Point defects in crystals that contain zinc: maximum atomic spin moment and maximum gap near the Fermi level

The table lists 15 point defects in crystals that contain zinc. For each crystal it gives the maximum atomic spin moment and maximum gap near the Fermi level. All values were calculated with PBE in SIESTA 5.4.2. All structures had been relaxed with PBEsol before this step.

```json
[
  {"crystal": "ZnCd2Te2Se", "crystal structure": "Imm2", "defect": "V-doped, cell of 30 atoms", "max. spin moment of an atom (μB)": 2.76, "max. gap near the Fermi level (eV)": 0.4},
  {"crystal": "Mn3Zn2O8", "crystal structure": "P6_3mc", "defect": "Zn interstitial, cell of 27 atoms", "max. spin moment of an atom (μB)": 2.43, "max. gap near the Fermi level (eV)": 0.4},
  {"crystal": "ZnCoO3", "crystal structure": "R-3", "defect": "Ga-doped, cell of 40 atoms", "max. spin moment of an atom (μB)": 0.67, "max. gap near the Fermi level (eV)": 0.5},
  {"crystal": "MnZnSe2", "crystal structure": "R3m", "defect": "Se vacancy (next to 3 Mn and 1 Zn), cell of 27 atoms", "max. spin moment of an atom (μB)": 4.73, "max. gap near the Fermi level (eV)": 0.5},
  {"crystal": "K4ZnP2", "crystal structure": "R-3m", "defect": "Si-doped, cell of 28 atoms", "max. spin moment of an atom (μB)": 0.57, "max. gap near the Fermi level (eV)": 0.6},
  {"crystal": "ZnO", "crystal structure": "P4_2/mnm", "defect": "Ag-doped, cell of 32 atoms", "max. spin moment of an atom (μB)": 0.30, "max. gap near the Fermi level (eV)": 0.7},
  {"crystal": "MgZn2O3", "crystal structure": "I-4m2", "defect": "Cu-doped, cell of 30 atoms", "max. spin moment of an atom (μB)": 0.55, "max. gap near the Fermi level (eV)": 0.7},
  {"crystal": "Mg3Zn2CdO6", "crystal structure": "P3m1", "defect": "4.17% N", "max. spin moment of an atom (μB)": 0.48, "max. gap near the Fermi level (eV)": 1.0},
  {"crystal": "Zn3BeO4", "crystal structure": "I-42m", "defect": "Zn vacancy (site 1 of 2), cell of 31 atoms", "max. spin moment of an atom (μB)": 0.45, "max. gap near the Fermi level (eV)": 1.4},
  {"crystal": "MgZn4Se4S", "crystal structure": "R3m", "defect": "Bi-doped, cell of 30 atoms", "max. spin moment of an atom (μB)": 0.52, "max. gap near the Fermi level (eV)": 1.5},
  {"crystal": "MgZnSn2O6", "crystal structure": "R3", "defect": "Sn vacancy (site 1 of 2), cell of 39 atoms", "max. spin moment of an atom (μB)": 0.57, "max. gap near the Fermi level (eV)": 1.7},
  {"crystal": "ZnCdSiO4", "crystal structure": "I2_12_12_1", "defect": "Cd vacancy, cell of 27 atoms", "max. spin moment of an atom (μB)": 0.25, "max. gap near the Fermi level (eV)": 2.4},
  {"crystal": "MgZnGe2O6", "crystal structure": "R3", "defect": "B-doped, cell of 40 atoms", "max. spin moment of an atom (μB)": 0.25, "max. gap near the Fermi level (eV)": 2.6},
  {"crystal": "KZn2BCl2O3", "crystal structure": "R32", "defect": "S-doped, cell of 36 atoms", "max. spin moment of an atom (μB)": 0.83, "max. gap near the Fermi level (eV)": 3.4},
  {"crystal": "ZnBe3O4", "crystal structure": "I-42m", "defect": "Li-doped, +0.5% biaxial strain in the (001) plane, cell of 40 atoms", "max. spin moment of an atom (μB)": 0.14, "max. gap near the Fermi level (eV)": 4.3}
]
```

The Se vacancy in MnZnSe2 has the largest maximum atomic spin moment in the table, at 4.73 μB. Li-doped ZnBe3O4 has the smallest, at 0.14 μB. The maximum gap near the Fermi level mostly falls as the maximum atomic spin moment grows. A few crystals may break this pattern. S-doped KZn2BCl2O3 and Ag-doped ZnO go against this tendency. S-doped KZn2BCl2O3 has the larger maximum atomic spin moment, 0.83 μB against 0.30 μB. Yet its maximum gap near the Fermi level is larger, 3.4 eV against 0.7 eV. Consider the 3 crystals that contain selenium. On average their maximum atomic spin moment is 2.67 μB. The other crystals average 0.62 μB.